Each row holds one of 6 films with (001) faces, with its surface energy and work function as calculated by PBEsol in GPAW.

```json
[
  {"crystal": "CuAu2(001)", "crystal structure": "C2/c", "film": "9.1 Å", "surface energy (J/m²)": 1.09, "work function (eV)": 5.16},
  {"crystal": "Au(001)", "crystal structure": "I4/mmm", "film": "7.2 Å", "surface energy (J/m²)": 1.41, "work function (eV)": 5.00},
  {"crystal": "PdF2(001)", "crystal structure": "rutile", "film": "6.9 Å", "surface energy (J/m²)": 0.61, "work function (eV)": 5.46},
  {"crystal": "CoIrGe2(001)", "crystal structure": "P2_1", "film": "14.4 Å", "surface energy (J/m²)": 1.39, "work function (eV)": 4.72},
  {"crystal": "SnSb(001)", "crystal structure": "rock salt", "film": "6.1 Å", "surface energy (J/m²)": 0.25, "work function (eV)": 4.50},
  {"crystal": "LuS(001)", "crystal structure": "rock salt", "film": "10.6 Å", "surface energy (J/m²)": 0.74, "work function (eV)": 2.50}
]
```

The table's largest work function belongs to PdF2(001) (5.46 eV), its smallest to LuS(001) (2.50 eV). In these data, the surface energy does not follow the work function in any clear way.